Below are 11 elemental crystals. For each one the table gives the density and volume per atom, as calculated with BLYP in the unnamed code.

| crystal | density (g/cm³) | volume per atom (Å³) |
|---|---|---|
| Mg (diamond) | 0.9 | 45.41 |
| Rb (C2/c) | 1.4 | 99.31 |
| Be (fcc) | 1.9 | 7.89 |
| B (R-3m) | 2.4 | 7.39 |
| Sr (P6_3/mmc) | 2.6 | 56.41 |
| B (fcc) | 3.0 | 6.07 |
| Ti (hcp) | 4.5 | 17.82 |
| As (fcc) | 5.8 | 21.44 |
| Cr (hcp) | 7.0 | 12.33 |
| Pb (hcp) | 9.9 | 34.78 |
| Pt (Pm-3m) | 16.9 | 19.21 |

For density, the extremes are Pt (16.9 g/cm³), with the highest value, and Mg (0.9 g/cm³), with the lowest value. No clear pattern connects density with volume per atom across the table. The density follows from two numbers: mean atomic mass in u over volume per atom in Å³, times 1.6605 to convert to g/cm³.